Listed below are 20 crystals with the Heusler structure with their density, maximum atomic spin moment and lattice parameter a. All values were computed with PBE using VASP 6.6.1.

| crystal | density (g/cm³) | max. spin moment of an atom (μB) | a (Å) |
|---|---|---|---|
| AlFe2Mo | 7.8 | 0.48 | 5.844 |
| Zn2RhRu | 10.0 | 0.61 | 6.053 |
| NiRh2Sn | 10.7 | 0.64 | 6.196 |
| AlCo2W | 10.8 | 0.95 | 5.872 |
| VNi2Pb | 10.6 | 1.35 | 6.172 |
| Co2RuSi | 8.5 | 1.46 | 5.770 |
| Zn2FeSi | 6.4 | 2.02 | 6.059 |
| MnRu2Si | 9.2 | 2.89 | 5.904 |
| Cr2TlCo | 9.8 | 2.92 | 6.299 |
| Mn2FeSn | 8.1 | 2.94 | 6.146 |
| MnRu2Ge | 10.1 | 2.98 | 6.000 |
| Li2NdIn | 5.1 | 3.18 | 7.078 |
| LiNdHg2 | 9.2 | 3.25 | 7.357 |
| MnNi2Ge | 8.3 | 3.42 | 5.810 |
| MnInCu2 | 8.2 | 3.66 | 6.208 |
| MnGaPt2 | 14.2 | 3.77 | 6.223 |
| LuMnRh2 | 11.1 | 3.77 | 6.398 |
| Li2DyIn | 5.7 | 4.60 | 6.972 |
| Eu2HgBi | 9.5 | 6.69 | 7.934 |
| Li2GdIn | 5.7 | 6.83 | 6.919 |

No crystal in the table exceeds Eu2HgBi in lattice parameter a (7.934 Å), and none falls below Co2RuSi (5.770 Å). A larger maximum atomic spin moment mostly goes with a larger lattice parameter a in these crystals. Counter to this, MnNi2Ge combines a larger maximum atomic spin moment than NiRh2Sn (3.42 μB against 0.64 μB) with a smaller lattice parameter a (5.810 Å against 6.196 Å). The tendency also fails for MnGaPt2 relative to Li2NdIn. With a larger maximum atomic spin moment (3.77 μB against 3.18 μB), MnGaPt2 has a lattice parameter a of 6.223 Å, which is smaller than the 7.078 Å of Li2NdIn. Mean lattice parameter a: 7.082 Å for the 4 crystals that contain lithium, 6.181 Å for the rest.